Crystals of space group Pmmm: transverse speed of sound, product of resistivity and mean free path, mean nearest-neighbour distance and longitudinal speed of sound

Here we have 6 crystals of space group Pmmm. For each one, the transverse speed of sound, product of resistivity and mean free path, mean nearest-neighbour distance and longitudinal speed of sound were calculated with PBE in VASP.

| crystal | transverse speed of sound (km/s) | resistivity × mean free path (×10⁻¹⁶ Ω m²) | mean nearest-neighbour distance (Å) | longitudinal speed of sound (km/s) |
|---|---|---|---|---|
| Ti2AlCu | 3.244 | 9.08 | 2.6583 | 6.1 |
| CoNiW2 | 2.814 | 9.31 | 2.6455 | 5.3 |
| NiIrW2 | 2.733 | 9.47 | 2.6694 | 5.2 |
| NiPtW2 | 2.344 | 9.57 | 2.6278 | 4.8 |
| CoNiPt2 | 2.570 | 6.44 | 2.6518 | 4.8 |
| Ta2AlCu | 2.407 | 12.18 | 2.7843 | 4.7 |

Put the transverse speed of sound next to the longitudinal speed of sound. Where the transverse speed of sound is higher, the longitudinal speed of sound is mostly higher as well. Ta2AlCu and NiPtW2 break the pattern. The transverse speed of sound of Ta2AlCu is higher: 2.407 km/s against 2.344 km/s. But its longitudinal speed of sound is lower: 4.7 km/s against 4.8 km/s.